On the effective hole mass, minimum direct gap, density and formation energy of crystals of four elements

For 12 crystals of four elements, the effective hole mass, minimum direct gap, density and formation energy were calculated with PBEsol, using VASP 6.6.1. The results are collected in the following table.

```
crystal	hole mass (mₑ)	minimum direct gap (eV)	density (g/cm³)	formation energy (eV/atom)
Y2TaNbO8 (Pnc2)	2.92	3.08	6.34	-3.1368
ScZn2Al3O8 (R-3m)	1.32	3.57	4.54	-2.7694
Ca2ZrPbO6 (Fm-3m)	1.26	2.88	5.54	-2.4032
NbAlPb2O6 (P4/mmm)	0.44	0.81	8.63	-2.2482
K4TaGaCl12 (R-3m)	2.12	1.42	2.83	-1.6310
Zr2HfGeS8 (C222)	0.67	0.53	4.08	-1.0908
Cs2SI3Br3 (R3m)	0.91	1.07	4.65	-0.9385
Ba2LaAg5Te6 (C2/m)	0.33	1.06	6.89	-0.8227
Zn4PbSeS4 (R3m)	0.45	1.24	5.05	-0.6381
NbCu3Se2S2 (Cmm2)	0.61	1.89	5.02	-0.5638
CdPb3Se3S (R3m)	0.20	0.34	7.97	-0.5216
Al2CuAuSe4 (I-4)	0.26	0.54	5.80	-0.5199
```

In most cases, a crystal with a larger effective hole mass than another had a lower formation energy. One exception was Cs2SI3Br3: its effective hole mass was larger than that of NbAlPb2O6 (0.91 mₑ against 0.44 mₑ), yet its formation energy, -0.9385 eV/atom, was higher than the -2.2482 eV/atom of NbAlPb2O6. Similarly, K4TaGaCl12 showed a larger effective hole mass than Ca2ZrPbO6 (2.12 mₑ and 1.26 mₑ, respectively) and nevertheless a formation energy that was higher (-1.6310 eV/atom and -2.4032 eV/atom). The highest formation energy in the table was that of Al2CuAuSe4, -0.5199 eV/atom, and the lowest was that of Y2TaNbO8, -3.1368 eV/atom. Averaged over the 4 crystals that contain oxygen, the formation energy came to -2.6394 eV/atom, against -0.8408 eV/atom for the remaining crystals.